### Calculated substitution energy, gap between filled and empty levels, change in volume per atom and distance to the site's neighbours of aluminium-doped crystals

Calculations with r2SCAN in the unnamed plane-wave code were carried out for 7 aluminium-doped crystals, and the resulting substitution energy, gap between filled and empty levels, change in volume per atom and distance to the site's neighbours are collected below.

| crystal | crystal structure | defect | substitution energy (eV) | gap between filled and empty levels (eV) | change in volume (%) | mean distance to neighbours (Å) |
|---|---|---|---|---|---|---|
| Sc3InN4 | C2/m | Al-doped, cell of 48 atoms | -2.32 | 1.133 | -1.46 | 2.1684 |
| Zn3Hg3Te2Se3S | P31m | Al-doped, cell of 36 atoms | 0.47 | 0.000 | 1.28 | 2.5131 |
| Ga2SbAs | P-4m2 | Al-doped, cell of 32 atoms | -0.18 | 0.326 | 0.06 | 2.5633 |
| GaCd2AgTe4 | I-42m | Al-doped, cell of 32 atoms | -0.44 | 1.024 | 0.02 | 2.6357 |
| InCuTe2 | I-42d | Al-doped, cell of 32 atoms | -0.18 | 0.555 | -1.23 | 2.6676 |
| Ga6Sb5As | Cm | Al-doped, cell of 36 atoms | -0.06 | 0.049 | 0.00 | 2.6684 |
| InS | Pnnm | Al-doped, cell of 32 atoms | 4.12 | 0.000 | -8.58 | 2.7092 |

The substitution energy and the gap between filled and empty levels tend to move in opposite directions, a higher substitution energy usually being accompanied by a smaller gap between filled and empty levels.

The defects are neutral, and their energies are given for atoms exchanged with the pure elements.